Elastic constant C11 and bulk modulus for a set of crystals that contain tungsten

I run MACE-MPA-0 calculations in MACE for 8 crystals that contain tungsten, and the table shows the resulting elastic constant C11 and bulk modulus.

| crystal | structure | C11 (GPa) | bulk modulus (GPa) |
|---|---|---|---|
| ZrWTe8 | P422 | 77.8 | 38 |
| ReWO6 | P4/mmm | 359.8 | 210 |
| Li2ZrWO6 | P4/m | 191.2 | 128 |
| WSiGe | I4mm | 388.1 | 214 |
| VWN2 | P3m1 | 276.1 | 219 |
| TcW3 | Pm-3n | 583.6 | 354 |
| Nb3W2Mo | P3m1 | 376.6 | 270 |
| TaW | CsCl type | 469.6 | 294 |

As a rule, though not a strict one, a crystal with a higher bulk modulus also has a higher elastic constant C11. VWN2 and ReWO6 go against this: VWN2 has the higher bulk modulus (219 GPa against 210 GPa), yet its elastic constant C11 is lower, 276.1 GPa against 359.8 GPa. ZrWTe8 has the lowest bulk modulus, 38 GPa, and TcW3 the highest, 354 GPa.